## Calculated defect formation energy and maximum gap near the Fermi level for point defects in crystals that contain gallium

The table lists the defect formation energy and maximum gap near the Fermi level of 10 point defects in crystals that contain gallium, calculated with LDA in Quantum ESPRESSO.

| crystal | crystal structure | defect | defect formation energy (eV) | max. gap near the Fermi level (eV) |
|---|---|---|---|---|
| Ga2BP3 | Cc | P vacancy (site 1 of 3), cell of 35 atoms | 2.95 | 0.51 |
| GaInP2 | P3m1 | In interstitial, cell of 33 atoms | 2.61 | 0.52 |
| GaAlP2 | P-4m2 | P vacancy (next to 4 Al), cell of 31 atoms | 4.11 | 0.75 |
| AlGaB2N4 | P3m1 | N vacancy (next to 4 B), cell of 31 atoms | 6.31 | 0.79 |
| Ga7InN8 | P3m1 | In-on-Ga antisite (site 7 of 7), cell of 48 atoms | 1.39 | 0.93 |
| BeGaAgS3 | P-1 | Be-on-Ag antisite, cell of 36 atoms | −0.45 | 0.97 |
| Ga2AsP | P-4m2 | O interstitial, cell of 33 atoms | −1.79 | 1.06 |
| Al7GaN8 | Cm | N vacancy (site 8 of 8), cell of 31 atoms | 6.39 | 2.48 |
| MgGa2O4 | spinel | Ga-on-Mg antisite, cell of 28 atoms | 3.74 | 3.03 |
| GaAl3N4 | P-43m | H interstitial, cell of 33 atoms | 2.93 | 3.12 |

No clear trend links maximum gap near the Fermi level and defect formation energy across these crystals. The highest defect formation energy belongs to the N vacancy in Al7GaN8, the lowest to the O interstitial in Ga2AsP. All defects are neutral. Their energies refer to exchange of atoms with the pure elements.